## Mean nearest-neighbour distance, minimum direct gap and formation energy computed for crystals of space group P2

This table lists the mean nearest-neighbour distance, minimum direct gap and formation energy of 13 crystals of space group P2, calculated with PBE in VASP.

| crystal | mean nearest-neighbour distance (Å) | minimum direct gap (eV) | formation energy (eV/atom) |
|---|---|---|---|
| CdHgTeS | 2.6390 | 0.43 | -0.248 |
| AlAuMo2O8 | 1.8837 | 0.57 | -1.756 |
| InCuW2O8 | 1.9112 | 0.61 | -1.773 |
| ZrHfGe2Se8 | 2.4753 | 0.62 | -0.613 |
| MgZnCr2O8 | 1.7684 | 0.76 | -1.726 |
| ZrSiGePbO8 | 1.9033 | 1.20 | -1.978 |
| MgZnTe2O8 | 1.9433 | 1.26 | -1.353 |
| Ba2ZnHgO4 | 2.1540 | 1.71 | -1.723 |
| HfSiSnO6 | 1.7702 | 3.38 | -2.464 |
| ZrHfGe2O8 | 1.9318 | 3.40 | -2.470 |
| Hf2SiSnO8 | 1.9173 | 3.70 | -2.762 |
| LaTa2AlO8 | 1.9656 | 3.75 | -2.973 |
| Zr3SiGe2O12 | 1.7781 | 4.58 | -2.618 |

Values of the minimum direct gap lie between 0.43 eV, for CdHgTeS, and 4.58 eV, for Zr3SiGe2O12. A higher formation energy goes, for most of the crystals, with a smaller minimum direct gap. MgZnTe2O8 and InCuW2O8 run against the tendency: with a formation energy of -1.353 eV/atom against -1.773 eV/atom, MgZnTe2O8 has the higher formation energy, whereas its minimum direct gap, 1.26 eV against 0.61 eV, is larger.